**Films that contain indium: calculated work function and surface energy**

The table lists the work function and surface energy of 6 films that contain indium. All values were calculated with PBE in ABINIT 10.8.3.

```json
[
  {"crystal": "ZrInCuBi(100)", "crystal structure": "P4/nmm", "film": "4.2 Å", "work function (eV)": 4.38, "surface energy (J/m²)": 0.53},
  {"crystal": "InNi2Bi(100)", "crystal structure": "Pmn2_1", "film": "6.1 Å", "work function (eV)": 4.34, "surface energy (J/m²)": 0.86},
  {"crystal": "InBi(100)", "crystal structure": "P4/nmm", "film": "12.4 Å", "work function (eV)": 4.01, "surface energy (J/m²)": 0.40},
  {"crystal": "In4Sn(010)", "crystal structure": "C2/m", "film": "3.6 Å", "work function (eV)": 3.97, "surface energy (J/m²)": 0.39},
  {"crystal": "AlIn(101)", "crystal structure": "P4/mmm", "film": "7.7 Å", "work function (eV)": 3.90, "surface energy (J/m²)": 0.38},
  {"crystal": "Sc2InN3(10-10)", "crystal structure": "P-3m1", "film": "5.6 Å", "work function (eV)": 2.86, "surface energy (J/m²)": 2.56}
]
```

The data give no clear trend between the surface energy and the work function. Among the crystals, 3 contain bismuth. Their mean work function is 4.24 eV, against 3.58 eV for the rest.